Using GPAW with GLLB-SC, we calculated the effective hole mass and minimum direct gap of 14 crystals of space group Imm2, and the results are collected in the table. All crystal structures had been relaxed with r2SCAN before these calculations. The mean atomic mass needs no calculation beyond the formula itself.

\begin{tabular}{lrrr}
\hline
crystal & mean atomic mass (u) & hole mass (mₑ) & minimum direct gap (eV) \\
\hline
ZnCd2Te2Se & 104.1 & 0.20 & 1.2 \\
SrGe6N8 & 42.4 & 1.50 & 5.2 \\
Ga2BP3 & 40.5 & 0.26 & 1.8 \\
MgCd2SeS2 & 65.4 & 0.49 & 3.1 \\
Ta3N5 & 76.6 & 0.75 & 2.8 \\
B3As2P & 35.5 & 0.26 & 2.4 \\
Si5Sn & 43.2 & 0.21 & 0.9 \\
MgZn2Se3 & 65.3 & 0.38 & 3.1 \\
BaGe6N8 & 45.7 & 1.60 & 5.0 \\
B3As2N & 32.7 & 0.25 & 0.9 \\
ZnCd2SeS2 & 72.2 & 0.34 & 2.2 \\
BaSi6N8 & 27.9 & 2.02 & 6.0 \\
MgCdHgTe3 & 120.0 & 0.24 & 1.3 \\
Si4GeSn & 50.6 & 0.19 & 0.7 \\
\hline
\end{tabular}

BaSi6N8 has the largest minimum direct gap in the table, at 6.0 eV, and Si4GeSn the smallest, at 0.7 eV. In general, a larger effective hole mass goes with a larger minimum direct gap in this table. Ta3N5 and MgZn2Se3 run against this tendency: Ta3N5 has the larger effective hole mass of the two (0.75 mₑ against 0.38 mₑ), yet its minimum direct gap is smaller (2.8 eV against 3.1 eV). Splitting the table, the 5 crystals that contain nitrogen average 4.0 eV in minimum direct gap, while the others average 1.9 eV.